# Crystals of space group Pmc2_1 that contain sulfur: density and lattice parameter a

The table lists the density and lattice parameter a of 10 crystals of space group Pmc2_1 that contain sulfur, calculated with PET-MAD-S 1.6 in UPET. The formula alone sets the mean atomic mass, so this column is not a calculated result.

| crystal | density (g/cm³) | mean atomic mass (u) | a (Å) |
|---|---|---|---|
| Cs2HgTeS | 4.9 | 125.2 | 4.807 |
| Hg2SeS | 7.6 | 128.1 | 4.285 |
| Cd2SeS | 5.2 | 84.0 | 4.256 |
| Bi2SeSI2 | 6.4 | 130.5 | 4.227 |
| CdHgS2 | 6.1 | 94.3 | 4.191 |
| Mg2SeS | 2.7 | 39.9 | 4.127 |
| CdZnS2 | 4.5 | 60.5 | 3.957 |
| MgZnS2 | 3.0 | 38.5 | 3.908 |
| Zn2SeS | 4.7 | 60.4 | 3.905 |
| TiVS2 | 4.7 | 40.7 | 3.294 |

Cs2HgTeS tops the table in lattice parameter a with 4.807 Å. TiVS2 sits at the bottom with 3.294 Å. In general, where the mean atomic mass is higher, the lattice parameter a is larger too. The trend fails for Bi2SeSI2 against Cs2HgTeS: Bi2SeSI2 leads in mean atomic mass (130.5 u against 125.2 u), but its lattice parameter a is smaller (4.227 Å against 4.807 Å). Crystals that contain mercury, 3 in all, average 4.428 Å in lattice parameter a, against 3.953 Å for the remainder. Replacing one element by the next in its group raises the lattice parameter a each time: Zn2SeS 3.905 Å, Cd2SeS 4.256 Å, Hg2SeS 4.285 Å.